Calculations with Quantum ESPRESSO at the PBE level yielded the longitudinal speed of sound, transverse speed of sound and effective electron mass reported below for 8 crystals that contain cadmium.

```
crystal         structure  longitudinal speed of sound (km/s)  transverse speed of sound (km/s)  electron mass (mₑ)
CdTe             wurtzite                                 3.1                             1.538                0.05
CdTe          zinc blende                                 3.1                             1.561                0.05
GaInCdSe4             I-4                                 3.1                             1.798                0.12
CdSe          zinc blende                                 3.5                             1.677                0.05
CdS           zinc blende                                 4.1                             1.943                0.12
MgZnCd2Se2S2         Fmm2                                 4.2                             2.078                0.14
BeCd2SeS2            P3m1                                 4.3                             2.164                0.16
ZrHfCd2O6              R3                                 5.1                             2.332                0.35
```

Across the table, the transverse speed of sound generally follows the effective electron mass: where the effective electron mass is larger, the transverse speed of sound is usually higher too.